**A table of films that contain silver and their mean nearest-neighbour distance and surface energy**

This table covers 15 films that contain silver. Its columns show the mean nearest-neighbour distance and surface energy. Each value is the result of a calculation with EAM, done in LAMMPS 22 Jul 2025.

```
crystal          crystal structure    film  mean nearest-neighbour distance (Å)  surface energy (J/m²)
Zr2Ag(001)                  I4/mmm   6.1 Å                               2.9091                    2.0
ZrAg(001)                   P4/nmm  13.1 Å                               2.8972                    2.2
AlAg3(100)                    Pmmn   6.9 Å                               2.8353                    0.9
AlAg(001)                 I4_1/amd  12.5 Å                               2.8193                    1.0
AlAg8(001)                  I4/mmm   4.1 Å                               2.8083                    1.0
AgAu(010)                     Pmmn   6.1 Å                               2.7854                    1.0
Ag3Au(11-20)                  R-3m   5.8 Å                               2.7612                    1.1
Al3Ag(010)                    C2/m   4.4 Å                               2.7543                    1.2
Al2CuAg2(001)                 C2/m   9.3 Å                               2.7473                    1.2
AgW3(010)                     Immm   4.4 Å                               2.7377                    1.7
Ag6Au7(10-11)                 R-3m   9.3 Å                               2.7346                    0.9
AlCu2Ag2(11-20)                R3m   5.6 Å                               2.6002                    1.3
CuAg(001)                   P4/nmm   7.2 Å                               2.5971                    0.9
CoAg(11-20)                   R-3m   5.4 Å                               2.5393                    1.3
Co2Ag(110)                  I4/mmm   5.7 Å                               2.5078                    1.4
```

Zr2Ag(001) has the largest mean nearest-neighbour distance in the table, at 2.9091 Å. Co2Ag(110) has the smallest, at 2.5078 Å. Does the mean nearest-neighbour distance follow the surface energy here? Not in any clear way.